## Log entry: surface energy and mean nearest-neighbour distance of films that contain lutetium

The table below lists surface energy and mean nearest-neighbour distance for 9 films that contain lutetium, all calculated with PET-OMat-S+D3(BJ) in UPET 0.3.1.

| crystal | crystal structure | film | surface energy (J/m²) | mean nearest-neighbour distance (Å) |
|---|---|---|---|---|
| Na2LaLuS4(010) | C2/m | 10.1 Å | 1.0 | 2.6930 |
| Lu2O3(0001) | P-3m1 | 17.3 Å | 1.1 | 2.2086 |
| LuPO4(110) | I4_1/amd | 7.2 Å | 1.2 | 1.6642 |
| Lu2In3N5(010) | Immm | 9.5 Å | 1.2 | 2.3040 |
| Lu3NiPt2Bi3(010) | Imm2 | 13.7 Å | 1.4 | 2.7423 |
| LaLuO3(11-20) | P3m1 | 5.6 Å | 1.4 | 2.1671 |
| LuY2Ni3Sb3(11-20) | P3m1 | 9.0 Å | 1.7 | 2.6071 |
| LuN(001) | rock salt | 11.9 Å | 1.7 | 2.2982 |
| LuNiP(110) | half-Heusler | 10.2 Å | 1.9 | 2.4328 |

We see no clear connection between mean nearest-neighbour distance and surface energy for these crystals. Of all crystals in the table, LuNiP(110) has the highest surface energy (1.9 J/m²) and Na2LaLuS4(010) the lowest surface energy (1.0 J/m²).